Crystals of space group Pm: band gap and effective hole mass

For 13 crystals of space group Pm, the band gap and effective hole mass were computed at the PBE level with SIESTA. The table gives the results. The mean atomic mass is not a result of the calculations. It follows directly from the formula.

| crystal | band gap (eV) | hole mass (mₑ) | mean atomic mass (u) |
|---|---|---|---|
| MgZnO2 | 1.8 | 0.93 | 30.4 |
| Sc6AlInN8 | 0.6 | 0.61 | 32.7 |
| YAl2InN4 | 1.1 | 1.32 | 39.2 |
| MgCdGe2O4 | 1.0 | 1.49 | 43.2 |
| Zn3CdO4 | 0.4 | 0.30 | 46.6 |
| Y2AlGaIn2N6 | 1.2 | 0.70 | 49.0 |
| Ta3VO10 | 1.4 | 2.95 | 53.8 |
| Al3Ga2In3As6P2 | 0.6 | 0.13 | 67.3 |
| MgCdCu4Si2Se8 | 0.5 | 0.30 | 67.4 |
| Mn3HgSeS3 | 0.3 | 0.33 | 67.6 |
| Zn8Te3Se2S3 | 0.9 | 0.25 | 72.5 |
| ZnCd3Se2S2 | 0.8 | 0.28 | 78.1 |
| Mg3CdHg2Te6 | 0.8 | 0.19 | 112.7 |

The effective hole mass spans from 0.13 mₑ for Al3Ga2In3As6P2 to 2.95 mₑ for Ta3VO10. As the mean atomic mass grows, the effective hole mass tends to fall, though not in every case. Ta3VO10 and Sc6AlInN8 go against this tendency. Ta3VO10 has the higher mean atomic mass (53.8 u against 32.7 u), yet its effective hole mass, 2.95 mₑ, is larger than that of Sc6AlInN8, 0.61 mₑ. The mean effective hole mass is 1.42 mₑ for the 4 crystals that contain oxygen and 0.46 mₑ for the remaining ones.

Calculations of this kind do not show whether all of these crystals can be made. Some exist only on paper.